Formation energy, volume per atom and density of crystals that contain iron

The formation energy, volume per atom and density listed here for 17 crystals that contain iron are calculated values (PBE, VASP 6.6.1). Unlike the other columns, the mean atomic mass is fixed by the formula alone.

```json
[
  {"crystal": "MnFe3Ni4 (I4/mmm)", "formation energy (eV/atom)": -0.033, "volume per atom (Å³)": 11.483, "mean atomic mass (u)": 57, "density (g/cm³)": 8.27},
  {"crystal": "FeNi2Pt (R3m)", "formation energy (eV/atom)": -0.009, "volume per atom (Å³)": 12.644, "mean atomic mass (u)": 92, "density (g/cm³)": 12.09},
  {"crystal": "Y2Fe5Ni5 (Amm2)", "formation energy (eV/atom)": -0.189, "volume per atom (Å³)": 14.184, "mean atomic mass (u)": 63, "density (g/cm³)": 7.32},
  {"crystal": "InFe3O6 (R3)", "formation energy (eV/atom)": -1.293, "volume per atom (Å³)": 10.910, "mean atomic mass (u)": 38, "density (g/cm³)": 5.76},
  {"crystal": "AlFe2Mo (I4/mmm)", "formation energy (eV/atom)": -0.215, "volume per atom (Å³)": 12.648, "mean atomic mass (u)": 59, "density (g/cm³)": 7.70},
  {"crystal": "Fe5Pt2Ru (Cmmm)", "formation energy (eV/atom)": -0.020, "volume per atom (Å³)": 13.099, "mean atomic mass (u)": 96, "density (g/cm³)": 12.21},
  {"crystal": "Fe2Ni (I4/mmm)", "formation energy (eV/atom)": -0.014, "volume per atom (Å³)": 11.435, "mean atomic mass (u)": 57, "density (g/cm³)": 8.25},
  {"crystal": "FeWB8 (C2/m)", "formation energy (eV/atom)": -0.107, "volume per atom (Å³)": 8.012, "mean atomic mass (u)": 33, "density (g/cm³)": 6.76},
  {"crystal": "LuFeTe3 (cubic perovskite)", "formation energy (eV/atom)": 0.004, "volume per atom (Å³)": 27.303, "mean atomic mass (u)": 123, "density (g/cm³)": 7.46},
  {"crystal": "Al2Fe6Si3Sn (P3m1)", "formation energy (eV/atom)": -0.256, "volume per atom (Å³)": 14.152, "mean atomic mass (u)": 49, "density (g/cm³)": 5.79},
  {"crystal": "ZrHfAlFe (F-43m)", "formation energy (eV/atom)": 0.018, "volume per atom (Å³)": 16.962, "mean atomic mass (u)": 88, "density (g/cm³)": 8.63},
  {"crystal": "Fe4SbP (P4mm)", "formation energy (eV/atom)": -0.061, "volume per atom (Å³)": 13.499, "mean atomic mass (u)": 63, "density (g/cm³)": 7.71},
  {"crystal": "Ce2AlFeO6 (P4/mmm)", "formation energy (eV/atom)": -2.712, "volume per atom (Å³)": 10.930, "mean atomic mass (u)": 46, "density (g/cm³)": 6.97},
  {"crystal": "AlFeBi2O6 (Fm-3m)", "formation energy (eV/atom)": -1.495, "volume per atom (Å³)": 10.997, "mean atomic mass (u)": 60, "density (g/cm³)": 9.01},
  {"crystal": "FePtSb (P-62m)", "formation energy (eV/atom)": 0.123, "volume per atom (Å³)": 17.071, "mean atomic mass (u)": 124, "density (g/cm³)": 12.08},
  {"crystal": "Na2FeCoAs2 (P-4m2)", "formation energy (eV/atom)": -0.328, "volume per atom (Å³)": 17.637, "mean atomic mass (u)": 52, "density (g/cm³)": 4.87},
  {"crystal": "FeCoSi (P-3m1)", "formation energy (eV/atom)": -0.403, "volume per atom (Å³)": 10.935, "mean atomic mass (u)": 48, "density (g/cm³)": 7.23}
]
```

Sorting by volume per atom roughly sorts by mean atomic mass as well, with higher mean atomic masses mostly among crystals of larger volume per atom. Not every pair fits. Although the volume per atom of Na2FeCoAs2 is larger than that of FeNi2Pt (17.637 Å³, 12.644 Å³), its mean atomic mass, 52 u, is lower than the 92 u of FeNi2Pt. The largest volume per atom belongs to LuFeTe3, at 27.303 Å³, and the smallest volume per atom to FeWB8, at 8.012 Å³.